## Table of maximum atomic spin moment, density of states near the Fermi level and energy above the bulk for single layers

Table lists 11 single layers with maximum atomic spin moment, density of states near the Fermi level and energy above the bulk, calculated with PBE+D3(BJ) in GPAW 26.7.0.

```
crystal    max. spin moment of an atom (μB)  DOS within 0.2 eV of the Fermi level (states/eV per atom)  energy above the bulk (J/m²)
VPt3Se8                               1.220                                                       0.33                          0.72
VFeTe2S2                              1.017                                                       0.46                          0.70
MnFeTeSe                              2.032                                                       0.63                          0.63
NbVAs2Br2                             0.754                                                       0.70                          0.57
VCrS4                                 1.846                                                       0.56                          0.55
Ca2FeClO3                             3.390                                                       0.37                          0.49
Hf2VSe6                               1.184                                                       0.50                          0.49
VSnSeS3                               0.895                                                       0.48                          0.41
CoO2                                  0.760                                                       0.71                          0.31
CrCo3O8                               1.325                                                       0.75                          0.31
FeCoO4                                2.047                                                       0.57                          0.28
```

Ca2FeClO3 has the largest maximum atomic spin moment in the table, 3.390 μB. NbVAs2Br2 has the smallest, 0.754 μB. Checked maximum atomic spin moment against density of states near the Fermi level: no clear connection in these data. Averaged over the 4 crystals that contain iron, the maximum atomic spin moment is 2.122 μB. Over the rest it is 1.141 μB.